Table of band gaps for crystals with the zinc-blende structure that contain nitrogen

The table lists the band gaps of 6 crystals with the zinc-blende structure that contain nitrogen, calculated with HSEsol in VASP. All structures used here had previously been relaxed with PBEsol. Only the mean atomic mass is taken directly from the formula.

```
crystal  band gap (eV)  mean atomic mass (u)
BN               5.703                    12
AlN              4.481                    20
ScN              3.582                    29
GaN              2.995                    42
GdN              2.523                    86
InN              0.477                    64
```

The band gap of BN, 5.703 eV, is the largest in the table, and that of InN, 0.477 eV, is the smallest. Crystals with a larger band gap tend to have a lower mean atomic mass. The tendency does not hold for GdN and InN: the band gap of GdN is larger (2.523 eV against 0.477 eV), but its mean atomic mass, 86 u, is higher than that of InN, 64 u.